Table of substitution energy, change in volume per atom and distance to the site's neighbours for hafnium-doped crystals that contain nitrogen

The table below gives the substitution energy, change in volume per atom and distance to the site's neighbours of 15 hafnium-doped crystals that contain nitrogen. I calculated all values with PET-MAD-S 1.6 in UPET.

```
crystal    crystal structure                                                                defect  substitution energy (eV)  change in volume (%)  mean distance to neighbours (Å)
GaIn3N4                P-43m                                            Hf-doped, cell of 32 atoms                     -3.80                -0.309                             2.08
Ti3CN2                 P-3m1                                            Hf-doped, cell of 24 atoms                      0.12                 1.963                             2.17
ZrTi2N3               I4/mmm                                            Hf-doped, cell of 30 atoms                     -0.19                -0.325                             2.18
TaNb2VN4                Pmm2                                            Hf-doped, cell of 32 atoms                     -0.56                 0.623                             2.22
ZrTiN2                 P-6m2                                            Hf-doped, cell of 36 atoms                     -0.07                -0.241                             2.23
Zr2Ti3N5                R-3m                                            Hf-doped, cell of 40 atoms                     -0.04                -0.208                             2.23
TaWMoN3                 P3m1                                            Hf-doped, cell of 24 atoms                     -3.79                 1.219                             2.23
Zr2TaNbN4               Pmm2                                            Hf-doped, cell of 32 atoms                     -1.21                 0.503                             2.24
YSc2InN4               I-4m2                                            Hf-doped, cell of 32 atoms                     -0.24                 0.275                             2.25
Y2Sc3N5                 C2/m                                            Hf-doped, cell of 30 atoms                     -0.39                 0.109                             2.25
Ta2W2CN3                Cmm2                                            Hf-doped, cell of 32 atoms                     -3.10                 0.902                             2.26
Zr3TiN4               P4/mmm  Hf-doped, +0.75% biaxial strain in the (001) plane, cell of 32 atoms                      0.03                -0.070                             2.26
ZrN                rock salt                                            Hf-doped, cell of 32 atoms                      0.07                -0.257                             2.26
NbMoN2              P6_3/mmc                                            Hf-doped, cell of 32 atoms                     -0.87                 0.570                             2.30
Zr4CN3                  R-3m                                            Hf-doped, cell of 32 atoms                     -0.03                -0.265                             2.30
```

The change in volume per atom is largest for Hf-doped Ti3CN2 and smallest for Hf-doped ZrTi2N3, with values of 1.963 % and -0.325 %. In this table, the substitution energy and the change in volume per atom show no clear relation to each other. Taking the 7 crystals that contain zirconium as a group, I obtain a mean change in volume per atom of -0.123 %, against 0.669 % for all other entries. The defects are neutral, and their energies refer to atoms exchanged with the pure elements.